The following table holds 7 crystals of space group R3 together with their Young's modulus and Poisson's ratio, all calculated by me with SevenNet-0 in SevenNet.

| crystal | Young's modulus (GPa) | Poisson's ratio |
|---|---|---|
| Mg2SiGeSe6 | 38 | 0.3961 |
| AlGa2InS6 | 52 | 0.3826 |
| NaNb2AgO6 | 83 | 0.3702 |
| Co4Se7S | 113 | 0.3298 |
| GaAgSn2O6 | 126 | 0.3487 |
| Li4TaNb2BiO12 | 141 | 0.2520 |
| YAl4Ga2InO12 | 170 | 0.3515 |

In most cases, the crystal with the higher Poisson's ratio has the lower Young's modulus. Not every pair follows this. For YAl4Ga2InO12 the Poisson's ratio is 0.3515 and for Co4Se7S it is 0.3298, so YAl4Ga2InO12 has the higher Poisson's ratio, yet the Young's modulus of YAl4Ga2InO12, 170 GPa, is higher than that of Co4Se7S, 113 GPa. The Poisson's ratio ranges from 0.2520 for Li4TaNb2BiO12 up to 0.3961 for Mg2SiGeSe6.